The following 8 crystals that contain tellurium were calculated with PBEsol in VASP 6.6.1, and the table gives their elastic constant C33, density, transverse speed of sound and effective hole mass.

```
crystal             C33 (GPa)  density (g/cm³)  transverse speed of sound (km/s)  hole mass (mₑ)
Zn3Te2S (P3m1)          106.3              5.4                              2.18             0.2
ZnAl2Te4 (I-4)           52.5              5.0                              2.05             0.3
Mg4TeSe3 (P3m1)          63.3              3.4                              1.97             0.5
Ga2Te5 (I4/m)            66.0              6.1                              1.80             0.3
Ga2CdTe4 (I-4)           47.3              5.8                              1.74             0.2
Cd5TeSe2S2 (I-4m2)       62.8              5.4                              1.70             0.2
Mg2HgTe2Se (I-4m2)       44.4              5.2                              1.60             0.2
NaAlCd2Te4 (I-42m)       35.5              4.8                              1.42             0.3
```

The transverse speed of sound and the elastic constant C33 broadly rise together: a higher transverse speed of sound usually comes with a higher elastic constant C33. A counterexample is ZnAl2Te4 against Ga2Te5: its transverse speed of sound is higher (2.05 km/s against 1.80 km/s), but its elastic constant C33 of 52.5 GPa is lower than the 66.0 GPa of Ga2Te5.

In this table the transverse speed of sound is highest for Zn3Te2S and lowest for NaAlCd2Te4, with values of 2.18 km/s and 1.42 km/s. The mean transverse speed of sound is 1.62 km/s over the 3 crystals that contain cadmium and 1.92 km/s over all other entries.